Calculated change in volume per atom and distance to the site's neighbours of phosphorus-doped crystals

For 10 phosphorus-doped crystals we collect here the change in volume per atom and distance to the site's neighbours, obtained from calculations with PBEsol in VASP.

```
crystal,crystal structure,defect,change in volume (%),mean distance to neighbours (Å)
SiC,P6_3mc,"P-doped, −1.6% biaxial strain in the (0001) plane, cell of 32 atoms",1.783,2.14
ScAlCO,R-3m,"P-doped, cell of 32 atoms",2.893,2.25
TiW3C2N2,P3m1,"P-doped, cell of 32 atoms",2.687,2.29
SiGeSn2O8,Immm,"P-doped, cell of 24 atoms",9.971,2.32
TaNb2N3,P-6m2,"P-doped, cell of 24 atoms",3.932,2.34
NbSiC2,P-4m2,"P-doped, cell of 32 atoms",2.418,2.37
Zn5HgTe4Se2,P3m1,"P-doped, cell of 36 atoms",-1.009,2.41
Ga2SbAs,P-4m2,"P-doped, cell of 32 atoms",-0.702,2.41
ZnCdSe2,P3m1,"P-doped, cell of 36 atoms",-0.857,2.43
Ti3Sb,Pm-3n,"P-doped, cell of 32 atoms",-1.948,2.72
```

In this set, no crystal exceeds P-doped Ti3Sb in distance to the site's neighbours (2.72 Å), and none falls below P-doped SiC (2.14 Å). As a rule, crystals with a larger distance to the site's neighbours tend to have a smaller change in volume per atom, though the tendency is not strict. One exception is P-doped TaNb2N3: its distance to the site's neighbours of 2.34 Å is larger than that of P-doped SiC (2.14 Å), but its change in volume per atom, 3.932 %, is larger than the 1.783 % of P-doped SiC. Likewise, P-doped SiGeSn2O8 and P-doped ScAlCO do not follow the general pattern: the distance to the site's neighbours is larger for P-doped SiGeSn2O8 (2.32 Å) than for P-doped ScAlCO (2.25 Å), while the change in volume per atom is larger for P-doped SiGeSn2O8 (9.971 %) than for P-doped ScAlCO (2.893 %). A useful split is between the 4 crystals that contain carbon and the others. The mean distance to the site's neighbours is 2.26 Å for the former and 2.44 Å for the latter.